For 15 point defects in crystals that contain tantalum, the outward shift of the neighbours, defect formation energy and maximum shift of a host atom listed here come from calculations with PBE+D3(BJ), carried out in the unnamed plane-wave code.

<table>
<tr><th>crystal</th><th>crystal structure</th><th>defect</th><th>mean outward shift of neighbours (Å)</th><th>defect formation energy (eV)</th><th>max. shift of a host atom (Å)</th></tr>
<tr><td>TaNbTe2S2</td><td>P-6m2</td><td>Te vacancy, cell of 23 atoms</td><td>-0.19</td><td>1.66</td><td>0.24</td></tr>
<tr><td>HfTaSeS3</td><td>P3m1</td><td>S vacancy (site 1 of 3), cell of 23 atoms</td><td>-0.05</td><td>3.91</td><td>0.08</td></tr>
<tr><td>TaMo3S8</td><td>Pmm2</td><td>S vacancy (site 1 of 4), cell of 23 atoms</td><td>-0.02</td><td>3.47</td><td>0.04</td></tr>
<tr><td>TaWMo2S8</td><td>Imm2</td><td>S vacancy (site 2 of 4), cell of 23 atoms</td><td>-0.02</td><td>3.48</td><td>0.04</td></tr>
<tr><td>TaSe2</td><td>P6_3/mmc</td><td>Ta vacancy, cell of 23 atoms</td><td>-0.01</td><td>4.06</td><td>0.09</td></tr>
<tr><td>TaMoS4</td><td>P-6m2</td><td>Mo vacancy, +1% biaxial strain in the (0001) plane, cell of 23 atoms</td><td>0.06</td><td>6.76</td><td>0.07</td></tr>
<tr><td>Ta2WMoS8</td><td>Cm</td><td>Ta vacancy (site 1 of 2), cell of 23 atoms</td><td>0.08</td><td>6.14</td><td>0.64</td></tr>
<tr><td>TaSn2S6</td><td>P-3m1</td><td>Sn-on-S antisite (site 1 of 3), cell of 36 atoms</td><td>0.08</td><td>1.91</td><td>0.18</td></tr>
<tr><td>TaMoSe4</td><td>P-6m2</td><td>Se-on-Mo antisite, cell of 24 atoms</td><td>0.10</td><td>4.43</td><td>0.16</td></tr>
<tr><td>TiTaMo2S8</td><td>Pmm2</td><td>S vacancy (next to 2 Mo and 1 Ti), cell of 23 atoms</td><td>0.15</td><td>2.61</td><td>0.42</td></tr>
<tr><td>Ta3NbSeS7</td><td>P3m1</td><td>S vacancy (site 6 of 7), cell of 35 atoms</td><td>0.23</td><td>2.99</td><td>0.56</td></tr>
<tr><td>Hf3TaTeSe7</td><td>P3m1</td><td>Se vacancy (site 7 of 7), cell of 35 atoms</td><td>0.27</td><td>3.69</td><td>0.29</td></tr>
<tr><td>TaMoTeS3</td><td>P3m1</td><td>Te-on-Mo antisite, cell of 24 atoms</td><td>0.30</td><td>4.19</td><td>0.30</td></tr>
<tr><td>HfTaTeSe3</td><td>Pm</td><td>Se vacancy (site 5 of 6), cell of 23 atoms</td><td>0.34</td><td>3.34</td><td>0.43</td></tr>
<tr><td>Ta2Br5Cl3</td><td>Cm</td><td>Br vacancy (site 2 of 3), cell of 29 atoms</td><td>0.46</td><td>2.35</td><td>0.51</td></tr>
</table>

There is a general trend linking the two properties. Crystals whose maximum shift of a host atom is larger mostly have an outward shift of the neighbours that is larger too. The Te vacancy in TaNbTe2S2 and the Mo vacancy in TaMoS4 go against the tendency: the Te vacancy in TaNbTe2S2 has the larger maximum shift of a host atom of the two (0.24 Å against 0.07 Å), while its outward shift of the neighbours is smaller (-0.19 Å against 0.06 Å). Also at odds with the trend are the Ta vacancy in Ta2WMoS8 and the Te-on-Mo antisite in TaMoTeS3. The maximum shift of a host atom of the Ta vacancy in Ta2WMoS8 is larger (0.64 Å against 0.30 Å for the Te-on-Mo antisite in TaMoTeS3), and yet the Te-on-Mo antisite in TaMoTeS3 shows an outward shift of the neighbours of 0.30 Å while that of the Ta vacancy in Ta2WMoS8 is 0.08 Å, so it is the Ta vacancy in Ta2WMoS8 whose outward shift of the neighbours is smaller. These are neutral defects, and their energies are measured against the pure elements with which atoms are exchanged.